We consider 12 crystals that contain aluminium. Their maximum zone-centre phonon frequency without LO shift and mean nearest-neighbour distance, given in the table, are results of PBEsol calculations carried out in VASP 6.6.1.

| crystal | structure | max. phonon at Γ, no LO shift (cm⁻¹) | mean nearest-neighbour distance (Å) |
|---|---|---|---|
| HfAlNi2 | Heusler | 288 | 2.6048 |
| TaAl3Cu2 | P4mm | 304 | 2.6253 |
| AlSb | P4_2/mnm | 328 | 2.6589 |
| AlIn2As3 | Imm2 | 339 | 2.5163 |
| Al2CuAgSe4 | I-4 | 361 | 2.4292 |
| Al2Au2SeS3 | C2 | 420 | 2.3119 |
| Al2GaInP4 | P-42m | 423 | 2.3920 |
| MgAl2 | cubic Laves | 440 | 2.8528 |
| Al5As3P2 | I-4m2 | 444 | 2.4118 |
| Sc3AlN4 | I4/mmm | 596 | 2.1472 |
| AlGaHgO4 | R3m | 670 | 1.9572 |
| AlCo3C | Pm-3m | 685 | 1.9922 |

- Among these crystals, AlCo3C has the highest maximum zone-centre phonon frequency without LO shift and HfAlNi2 the lowest.
- The maximum zone-centre phonon frequency without LO shift and the mean nearest-neighbour distance tend to move in opposite directions: where the maximum zone-centre phonon frequency without LO shift is higher, the mean nearest-neighbour distance is mostly smaller.
- The tendency does not hold in every case. Compare MgAl2 and AlIn2As3: the former has the higher maximum zone-centre phonon frequency without LO shift (440 cm⁻¹ against 339 cm⁻¹), but its mean nearest-neighbour distance is larger (2.8528 Å against 2.5163 Å).